I ran LDA calculations in ABINIT for 8 crystals with the half-Heusler structure, and the table gives their shear modulus, lattice parameter a and bulk modulus.

```
crystal  shear modulus (GPa)  a (Å)  bulk modulus (GPa)
LiCdBi                  18.6  6.708                  41
LiAgS                   24.0  5.821                  69
LiZnAs                  48.0  5.794                  66
LiZnP                   59.4  5.597                  76
NbFeBi                  63.6  5.966                 173
ZrCoAs                  93.0  5.722                 178
LiZnN                  102.0  4.784                 141
NbFeAs                 107.1  5.593                 219
```

Of the crystals in the table, LiCdBi has the largest lattice parameter a, at 6.708 Å, and LiZnN has the smallest lattice parameter a, at 4.784 Å. The lattice parameter a and the shear modulus tend to move in opposite directions in this set. NbFeBi does not follow this: its lattice parameter a is larger than that of LiZnAs (5.966 Å against 5.794 Å), yet its shear modulus is higher (63.6 GPa against 48.0 GPa). A pair with almost equal lattice parameter a is LiZnP and NbFeAs, at 5.597 Å and 5.593 Å. Their shear modulus differs clearly, at 59.4 GPa and 107.1 GPa. Crystals that contain zinc (3 of them) average 5.392 Å in lattice parameter a, while the others average 5.962 Å.